# Overview of energy above the bulk, band gap and net spin moment per atom in sheets that contain bromine

Here you will find 6 sheets that contain bromine together with their energy above the bulk, band gap and net spin moment per atom. Every value comes from a PBE+D3(BJ) calculation run in GPAW 26.7.0.

| crystal | form | energy above the bulk (J/m²) | band gap (eV) | net moment per atom (μB) |
|---|---|---|---|---|
| VAsBr | single layer | 0.643 | 0.000 | 0.33 |
| NbVAs2Br2 | single layer | 0.566 | 0.000 | 0.18 |
| Fe2PBr | 3 layers | 0.561 | 0.000 | 1.15 |
| V2BrClO2 | single layer | 0.277 | 0.000 | 0.67 |
| VBrClO | single layer | 0.267 | 0.000 | 0.25 |
| NiBr2 | 4 layers | 0.256 | 0.668 | 0.67 |

The highest energy above the bulk in this set belongs to VAsBr (0.643 J/m²). The lowest belongs to NiBr2 (0.256 J/m²). On the whole, energy above the bulk and band gap move in opposite directions here: a higher energy above the bulk usually comes with a smaller band gap.